### Outward shift of the neighbours and maximum shift of a host atom across sulfur vacancies

This brief covers 7 sulfur vacancies. The outward shift of the neighbours and maximum shift of a host atom in the table come from my r2SCAN+D3(BJ) calculations in VASP.

\begin{tabular}{lrrrr}
\hline
crystal & crystal structure & defect & mean outward shift of neighbours (Å) & max. shift of a host atom (Å) \\
\hline
WMoS4 & Pmma & S vacancy (next to 1 Mo and 2 W), cell of 23 atoms & -0.03 & 0.05 \\
Hg2SO4 & P2/c & S vacancy, cell of 27 atoms & -0.63 & 1.44 \\
ScTaS6 & Pm & S vacancy (site 6 of 6), cell of 31 atoms & 0.11 & 0.12 \\
NbW3SeS7 & P3m1 & S vacancy (site 7 of 7), cell of 35 atoms & 0.16 & 0.36 \\
Mo2Se3S & P3m1 & S vacancy, cell of 23 atoms & -0.02 & 0.05 \\
Mo2TeS3 & P3m1 & S vacancy (site 3 of 3), cell of 23 atoms & -0.03 & 0.04 \\
TiMoS4 & P-6m2 & S vacancy (next to 3 Mo), cell of 23 atoms & -0.01 & 0.07 \\
\hline
\end{tabular}

The S vacancy in Hg2SO4 has the largest maximum shift of a host atom here (1.44 Å), while the S vacancy in Mo2TeS3 has the smallest (0.04 Å). The maximum shift of a host atom does not follow the outward shift of the neighbours in any clear way here. For the 4 entries that contain molybdenum, the mean maximum shift of a host atom comes to 0.05 Å. For the others it is 0.64 Å.